Minimum optical phonon frequency and maximum zone-centre phonon frequency without LO shift of crystals of three elements, computed values

The minimum optical phonon frequency and maximum zone-centre phonon frequency without LO shift of the 10 crystals of three elements in the following table are calculated values, obtained with r2SCAN+rVV10 as implemented in VASP 6.6.1. The column of mean atomic masses is taken from the formulas and does not come from the calculations.

```
crystal           min. optical phonon at Γ (cm⁻¹)  mean atomic mass (u)  max. phonon at Γ, no LO shift (cm⁻¹)
Bi2Te2S (R-3m)                                 37                 141.0                                 202.4
GaInSb2 (P3m1)                                 29                 107.0                                 211.4
InAgSe2 (P-4m2)                                21                  95.2                                 210.9
HfSnS4 (P2/m)                                  47                  70.9                                 335.7
GaInS2 (P-3m1)                                 19                  62.2                                 332.2
HfTiS4 (P2/m)                                  68                  59.1                                 352.0
Al3SbAs2 (I-4m2)                               75                  58.8                                 376.3
WMoO4 (P-6m2)                                  30                  57.3                                 743.1
ScInN2 (R-3m)                                 146                  46.9                                 602.6
ZrGeO4 (I-4m2)                                165                  38.0                                 741.7
```

There is a general tendency for the minimum optical phonon frequency to be lower in crystals whose mean atomic mass is higher. The tendency does not hold for every pair. Bi2Te2S has the higher mean atomic mass (141.0 u against 62.2 u for GaInS2), yet its minimum optical phonon frequency of 37 cm⁻¹ is higher than that of GaInS2, at 19 cm⁻¹. HfSnS4 and WMoO4 likewise depart from the tendency, since HfSnS4 has the higher mean atomic mass (70.9 u versus 57.3 u) while its minimum optical phonon frequency of 47 cm⁻¹ is higher than the 30 cm⁻¹ found for WMoO4.